The table below lists lattice parameter a and Young's modulus for 9 crystals of the CsCl type, all calculated with PBEsol in Quantum ESPRESSO.

```
crystal  a (Å)  Young's modulus (GPa)
KNa      4.682                   5.87
TlHg     3.745                   7.36
RbCl     3.882                  29.13
SrTl     4.014                  44.76
BaZn     3.975                  45.81
LaHg     3.837                  46.04
CaCd     3.769                  53.45
CaPd     3.464                  56.98
CaHg     3.717                  60.19
```

Roughly speaking, lattice parameter a runs against Young's modulus: a higher Young's modulus mostly goes with a smaller lattice parameter a. BaZn and TlHg don't fit this. The Young's modulus of BaZn is higher (45.81 GPa vs. 7.36 GPa), but its lattice parameter a of 3.975 Å is larger than the 3.745 Å of TlHg. The lattice parameter a runs from 3.464 Å for CaPd up to 4.682 Å for KNa.